The mean nearest-neighbour distance and maximum atomic spin moment in this table were calculated for 14 crystals of space group P-6m2 with PBEsol. The calculations were run in VASP 6.6.1.

| crystal | mean nearest-neighbour distance (Å) | max. spin moment of an atom (μB) |
|---|---|---|
| DyFePt4 | 2.684 | 4.6 |
| Cr3Te2Se | 2.724 | 3.8 |
| Mn4Te3Se | 2.712 | 3.7 |
| YFeNiPt3 | 2.613 | 2.6 |
| Fe3Ni3Sn2 | 2.514 | 2.2 |
| PrFeNi4 | 2.472 | 2.1 |
| LiIn3Fe6Sb3 | 2.636 | 2.0 |
| Mn3Fe3Sn2 | 2.494 | 1.9 |
| Co6NiAg | 2.447 | 1.7 |
| Co6NiIr | 2.450 | 1.6 |
| Cr6AlSiC4 | 2.056 | 0.8 |
| VPt4Ge | 2.549 | 0.8 |
| Ni2Pd | 2.511 | 0.8 |
| BaSrV2O6 | 2.105 | 0.2 |

Taken as a whole, the table shows a tendency for the mean nearest-neighbour distance to be larger in crystals whose maximum atomic spin moment is larger. For PrFeNi4 (maximum atomic spin moment 2.1 μB, mean nearest-neighbour distance 2.472 Å) and VPt4Ge (maximum atomic spin moment 0.8 μB, mean nearest-neighbour distance 2.549 Å), the tendency fails: the larger maximum atomic spin moment belongs to PrFeNi4, yet its mean nearest-neighbour distance is smaller. The mean nearest-neighbour distance is largest for Cr3Te2Se and smallest for Cr6AlSiC4, with values of 2.724 Å and 2.056 Å.